The table lists the shear modulus and formation energy of 9 crystals that contain platinum. All values were calculated with PBE+D3(BJ) in the unnamed code.

```
crystal     structure  shear modulus (GPa)  formation energy (eV/atom)
PtTeSe           P3m1                 41.8                       −0.38
HfPt3Se8         C2/m                 21.7                       −0.53
PtMoTe2Se2       P3m1                 27.2                       −0.18
PtSnSe2S2        P2/m                 27.5                       −0.46
ZrPtSe2S2          Pm                 25.2                       −0.89
PtTe2       CdI2 type                 41.4                       −0.39
ZrPtS4           C2/m                 17.1                       −0.99
ZrPt3Se8        P-3m1                 24.4                       −0.53
PtW3Se6S2        P3m1                 37.2                       −0.46
```

In most cases, where the formation energy is higher, the shear modulus is higher. Not all pairs follow the trend. PtMoTe2Se2 has a higher formation energy than PtTe2 (−0.18 eV/atom vs. −0.39 eV/atom). Its shear modulus is lower, though: 27.2 GPa vs. 41.4 GPa. The shear modulus is highest for PtTeSe and lowest for ZrPtS4. The two values are 41.8 GPa and 17.1 GPa. Split the table by whether the crystals contain tellurium. The 3 that do have a mean shear modulus of 36.8 GPa. The others have 25.5 GPa.